### Formation energy and maximum zone-centre phonon frequency without LO shift of crystals that contain indium

The following formation energy and maximum zone-centre phonon frequency without LO shift values were obtained from VASP calculations with PBE. The set comprised 10 crystals that contain indium.

```
crystal      structure  formation energy (eV/atom)  max. phonon at Γ, no LO shift (cm⁻¹)
InCu2BiO4         P2/m                      -0.997                                   607
Y2ScInN4          Pmmm                      -1.214                                   573
InAlN2          Pmc2_1                      -0.619                                   693
Ca2InAgO4       P4/mmm                      -1.682                                   783
In3CuTe2S3       P-62m                      -0.196                                   345
AlGa2In3As6       P31m                      -0.279                                   319
Be2InN2Cl        P-6m2                      -0.305                                   753
Al3Ga2InP6        P31m                      -0.483                                   411
In6Sb5P          P-3m1                       0.027                                   147
Ga2InBSb4         P3m1                       0.162                                   506
```

Of all entries, Ca2InAgO4 had the highest maximum zone-centre phonon frequency without LO shift (783 cm⁻¹) and In6Sb5P the lowest (147 cm⁻¹). In most cases, the crystals with the higher maximum zone-centre phonon frequency without LO shift showed the lower formation energy. Against the tendency, Be2InN2Cl shows a higher maximum zone-centre phonon frequency without LO shift than Y2ScInN4 (753 cm⁻¹ vs. 573 cm⁻¹), while its formation energy is higher (-0.305 eV/atom vs. -1.214 eV/atom).